For 10 crystals of space group Imm2 we list here the effective hole mass and band gap, which were obtained from calculations with r2SCAN, carried out in VASP 6.6.1.

| crystal | hole mass (mₑ) | band gap (eV) |
|---|---|---|
| BaGe6N8 | 1.3 | 3.4 |
| Si11Ge3 | 0.2 | 0.7 |
| Al3Ga2Sb5 | 0.1 | 1.1 |
| AlGa4As4P | 0.2 | 1.4 |
| SrSi6N8 | 1.5 | 3.7 |
| Ga2Se2S | 1.1 | 1.8 |
| Lu2Sc2Ga2InN7 | 0.4 | 1.4 |
| Zn2CdHg2S5 | 0.3 | 1.0 |
| Zn3CdHgSe5 | 0.2 | 0.9 |
| Ga2BAs2P | 0.2 | 0.6 |

Comparing the band gap with the effective hole mass, one finds that the two mostly rise together, a larger band gap going with a larger effective hole mass in most of the table. Compare Al3Ga2Sb5 and Si11Ge3. Although the band gap of Al3Ga2Sb5 is larger (1.1 eV against 0.7 eV), its effective hole mass (0.1 mₑ) is smaller than the 0.2 mₑ of Si11Ge3. Averaged over the 3 crystals that contain nitrogen, the band gap comes to 2.8 eV, compared with 1.1 eV for the remainder.